**Maximum atomic spin moment and density of states near the Fermi level across point defects in crystals that contain zinc**

Here we report the maximum atomic spin moment and density of states near the Fermi level for 8 point defects in crystals that contain zinc, all calculated with PBEsol using VASP.

<table>
<tr><th>crystal</th><th>crystal structure</th><th>defect</th><th>max. spin moment of an atom (μB)</th><th>DOS within 0.4 eV of the Fermi level (states/eV per atom)</th></tr>
<tr><td>MnZn</td><td>CsCl type</td><td>Mn-on-Zn antisite, cell of 32 atoms</td><td>2.86</td><td>0.675</td></tr>
<tr><td>MnZnNi6</td><td>P4/mmm</td><td>In-doped, cell of 32 atoms</td><td>3.06</td><td>1.180</td></tr>
<tr><td>ZnCoO2</td><td>P-4m2</td><td>O interstitial, cell of 33 atoms</td><td>2.27</td><td>0.461</td></tr>
<tr><td>ZnCu</td><td>CsCl type</td><td>25% Fe</td><td>1.14</td><td>0.326</td></tr>
<tr><td>Mg6ZnCrO8</td><td>P4/mmm</td><td>Mg vacancy (site 2 of 3), cell of 31 atoms</td><td>2.78</td><td>0.049</td></tr>
<tr><td>Zn3CrAs2Cl2</td><td>Cmm2</td><td>As vacancy, cell of 31 atoms</td><td>3.66</td><td>0.219</td></tr>
<tr><td>Na2ZnFeAs2</td><td>P-4m2</td><td>Fe-on-As antisite, cell of 24 atoms</td><td>2.65</td><td>0.608</td></tr>
<tr><td>ZnRu2Si</td><td>P4/mmm</td><td>12.5% Fe</td><td>1.99</td><td>0.726</td></tr>
</table>

The maximum atomic spin moment ranges from 1.14 μB for ZnCu with 25% Fe to 3.66 μB for the As vacancy in Zn3CrAs2Cl2. The maximum atomic spin moment and the density of states near the Fermi level show no clear relation in this table.